Below you will find 8 crystals that contain germanium, together with their minimum optical phonon frequency, maximum zone-centre phonon frequency without LO shift and formation energy. These numbers were calculated using MACE 0.3.16 and MACE-MPA-0.

```
crystal      structure  min. optical phonon at Γ (cm⁻¹)  max. phonon at Γ, no LO shift (cm⁻¹)  formation energy (eV/atom)
Ge3N2O3         Cmc2_1                            74.26                                   857                     -0.8917
ZrHfGe2O8         Amm2                           -79.06                                   776                     -2.4735
La2HgGeO6       P4/mmm                          -237.10                                   772                     -2.0628
BaCu2GeO4        P-3m1                          -197.09                                   712                     -1.1295
Ti4Ni4Si3Ge         Pm                           109.01                                   375                     -0.8054
Zr2Ti2Si3Ge         Pm                           117.99                                   368                     -0.7983
NbReSi2Ge2          Cm                           100.25                                   298                     -0.2522
Co7SiGe           P3m1                            92.57                                   297                     -0.1247
```

As a rule, crystals with a higher formation energy have a lower maximum zone-centre phonon frequency without LO shift, though there are exceptions. Compared with La2HgGeO6, Ge3N2O3 has the higher formation energy (-0.8917 eV/atom against -2.0628 eV/atom), yet its maximum zone-centre phonon frequency without LO shift of 857 cm⁻¹ is higher than the 772 cm⁻¹ of La2HgGeO6. In the table of phonon frequencies, a negative value stands for an imaginary frequency. An imaginary frequency tells us that the structure is not stable in this form.